This table holds calculated values of the densities of states near the Fermi level for 18 crystals of space group P3m1. The calculations were done in Quantum ESPRESSO at the rev-vdW-DF2 level. The mean atomic mass is not a calculated result. It follows directly from the chemical formula.

```
crystal      DOS within 0.2 eV of the Fermi level (states/eV per atom)  mean atomic mass (u)
TaNbTe3S                                                          1.09                   115
TaReTeSe3                                                         0.86                   122
TaMoTe2SeS                                                        0.58                   107
HgGe2SnTe5                                                        0.58                   123
NbWTe2Se2                                                         0.57                   115
HfTaNbSe6                                                         0.50                   103
Sn2TeSe2S                                                         0.48                    93
TiPt2Te3Se3                                                       0.46                   118
TaWSe2S2                                                          0.44                    98
Mo3Se2S4                                                          0.39                    64
HfNbSnSe6                                                         0.31                    96
SiGe3C2                                                           0.30                    45
Ge3Se5S                                                           0.25                    72
ZrGe2PbTe5                                                        0.24                   120
TaSi3Ge2C2                                                        0.22                    54
GaBAsN                                                            0.22                    42
AlAgSb2Se5                                                        0.17                    86
SiSnSbN                                                           0.12                    71
```

Crystals with a higher density of states near the Fermi level mostly have a higher mean atomic mass as well, although this is a tendency rather than a strict rule. An exception appears with Sn2TeSe2S and ZrGe2PbTe5. The mean atomic mass of Sn2TeSe2S is lower (93 u, against 120 u for ZrGe2PbTe5), even though Sn2TeSe2S has the higher density of states near the Fermi level (0.48 states/eV per atom, against 0.24 states/eV per atom). The highest density of states near the Fermi level in the table belongs to TaNbTe3S (1.09 states/eV per atom). The lowest density of states near the Fermi level belongs to SiSnSbN (0.12 states/eV per atom).